## Table of band gap, electron affinity and ionisation energy: films with (10-10) faces

Below are the band gap, electron affinity and ionisation energy of 14 films with (10-10) faces, all calculated in GPAW 26.7.0 at the HSE06@PBE level. All structures had been relaxed with PBEsol first.

\begin{tabular}{lrrrrr}
\hline
crystal & crystal structure & film & band gap (eV) & electron affinity (eV) & ionisation energy (eV) \\
\hline
LuF3(10-10) & P-3m1 & 16.5 Å & 9.84 & 1.58 & 11.41 \\
BaCa2F6(10-10) & P-3m1 & 10.5 Å & 7.67 & 1.01 & 8.68 \\
Cs5RbCl6(10-10) & P-3m1 & 4.2 Å & 4.79 & 1.14 & 5.92 \\
KTlCl2(10-10) & P-3m1 & 11.2 Å & 4.59 & 2.17 & 6.77 \\
SiO2(10-10) & – & 7 Å, O at the surface & 4.03 & 4.70 & 8.73 \\
Al2GaInO6(10-10) & P-3m1 & 8.2 Å & 3.32 & 4.01 & 7.33 \\
Mg2ZnO3(10-10) & P-3m1 & 5.2 Å & 2.86 & 4.06 & 6.92 \\
Ga5InN6(10-10) & P31m & 14.6 Å & 2.64 & 4.15 & 6.79 \\
ZnO(10-10) & wurtzite & 11.2 Å & 2.56 & 4.78 & 7.34 \\
MgZnO2(10-10) & R-3m & 4.3 Å & 2.52 & 3.01 & 5.53 \\
Al6SbAs5(10-10) & P31m & 12.2 Å & 1.98 & 3.62 & 5.60 \\
Al3In3SbAs3P2(10-10) & P31m & 18.6 Å & 1.65 & 3.62 & 5.27 \\
CaLiP(10-10) & P-62m & 18.0 Å & 1.62 & 1.68 & 3.30 \\
BaNaP(10-10) & P-62m & 6.8 Å & 1.09 & 1.90 & 2.98 \\
\hline
\end{tabular}

Where the ionisation energy is higher, the band gap tends to be larger too. ZnO(10-10) goes against this: its ionisation energy is higher than that of Cs5RbCl6(10-10) (7.34 eV against 5.92 eV), yet its band gap is smaller (2.56 eV against 4.79 eV).